The table lists the mean nearest-neighbour distance and density of 19 crystals that contain potassium, calculated with MACE-MPA-0 in MACE. The column with the mean atomic mass follows from the formula alone.

```
crystal            mean nearest-neighbour distance (Å)  density (g/cm³)  mean atomic mass (u)
K2SnI6 (P2_1/c)                                   3.08             3.96                   106
KLaS2 (R-3m)                                      3.01             3.40                    61
K2SnBr6 (Fm-3m)                                   2.91             3.50                    75
K6CO (P-6m2)                                      2.88             1.74                    33
KInSe2 (I-42d)                                    2.79             3.78                    78
KAg3Se2 (C2/m)                                    2.77             5.73                    87
KNdO2 (R-3m)                                      2.54             4.87                    54
K2MgPbO4 (F-43m)                                  2.40             3.22                    47
K2NiF4 (I4/mmm)                                   2.21             3.19                    30
KYNb2O6 (I-42m)                                   2.15             5.26                    41
KNaPd4O6 (R3m)                                    2.14             4.87                    49
KLiNbBiO6 (R3)                                    2.09             5.32                    44
KLuTaAlO6 (P4mm)                                  2.06             7.27                    52
KTiO3 (P4mm)                                      2.04             2.88                    27
KScCo2O6 (P4/mmm)                                 2.01             4.64                    30
KTi2BiO6 (Pmm2)                                   2.00             5.18                    44
K3NaCr2O8 (P-3m1)                                 1.95             2.62                    27
KP2HO6 (R32)                                      1.79             3.97                    20
KCSN (Pbcm)                                       1.75             1.82                    24
```

Among these crystals, the mean nearest-neighbour distance is largest for K2SnI6, at 3.08 Å, and smallest for KCSN, at 1.75 Å. In general, the mean atomic mass is higher where the mean nearest-neighbour distance is larger. K6CO does not follow this tendency: its mean nearest-neighbour distance is larger than that of KLuTaAlO6 (2.88 Å compared with 2.06 Å), yet its mean atomic mass is lower (33 u compared with 52 u).